For 7 crystals that contain cobalt, minimum optical phonon frequency and shear modulus as calculated with PET-OMat-S using UPET.

\begin{tabular}{lrr}
\hline
crystal & min. optical phonon at Γ (cm⁻¹) & shear modulus (GPa) \\
\hline
Fe4Co3Pd (Cmmm) & 77 & 48.7 \\
AlCoNi (P3m1) & 127 & 71.2 \\
ScCo3Rh3P4 (Pm) & 57 & 55.3 \\
LiCo3C (Pm-3m) & 128 & 83.4 \\
CoIr3Si4 (Pm) & 104 & 94.0 \\
Al6CoRh (P-6m2) & 95 & 50.2 \\
CoNiB2 (Pmc2\_1) & 187 & 119.3 \\
\hline
\end{tabular}

CoNiB2 has the highest minimum optical phonon frequency (187 cm⁻¹), and ScCo3Rh3P4 has the lowest minimum optical phonon frequency (57 cm⁻¹). Minimum optical phonon frequency and shear modulus tend to rise together in this table. An exception is Fe4Co3Pd: its minimum optical phonon frequency is higher than that of ScCo3Rh3P4 (77 cm⁻¹ against 57 cm⁻¹), yet its shear modulus is lower (48.7 GPa against 55.3 GPa).